## Minimum direct gap and surface energy relative to the bulk and H2 of films that contain tin

Here you find calculated minimum direct gap and surface energy relative to the bulk and H2 for 12 films that contain tin. The method is PBEsol, and the program is Quantum ESPRESSO 7.5.

| crystal | crystal structure | film | minimum direct gap (eV) | surface energy against bulk and H2 (J/m²) |
|---|---|---|---|---|
| SiSn(10-11) | R-3m | 3.6 Å, H-capped | 1.519 | 0.40 |
| Si7Sn(010) | Cmm2 | 14.3 Å, H-capped | 0.403 | 0.38 |
| GeSn(10-10) | wurtzite | 7.5 Å, H-capped | 0.798 | 0.35 |
| SiGeSn2(11-20) | R3m | 6.4 Å, H-capped | 1.339 | 0.34 |
| SiGe3Sn2(11-20) | P3m1 | 8.4 Å, H-capped | 1.104 | 0.29 |
| Si3Sn(110) | C2/m | 11.6 Å, H-capped | 1.754 | 0.25 |
| SiGe2Sn(11-20) | R3m | 4.1 Å, H-capped | 1.947 | 0.23 |
| Si2Ge3Sn(11-20) | P3m1 | 4.1 Å, H-capped | 1.990 | 0.23 |
| Si4GeSn(010) | Cm | 8.0 Å, H-capped | 1.118 | 0.22 |
| Si3Ge2Sn(11-20) | P3m1 | 4.0 Å, H-capped | 1.970 | 0.21 |
| Si2GeSn(11-20) | R3m | 4.1 Å, H-capped | 1.930 | 0.17 |
| SnC(110) | zinc blende | 5.3 Å, H-capped | 2.493 | −0.25 |

Compare the minimum direct gap and surface energy relative to the bulk and H2 columns. Mostly, where the minimum direct gap is larger, the surface energy relative to the bulk and H2 is lower. Take SiSn(10-11) and SiGe3Sn2(11-20). The minimum direct gap of SiSn(10-11) is larger (1.519 eV vs. 1.104 eV), but its surface energy relative to the bulk and H2 is higher (0.40 J/m² vs. 0.29 J/m²). This goes against the trend. The surface energy relative to the bulk and H2 spans from −0.25 J/m² for SnC(110) to 0.40 J/m² for SiSn(10-11).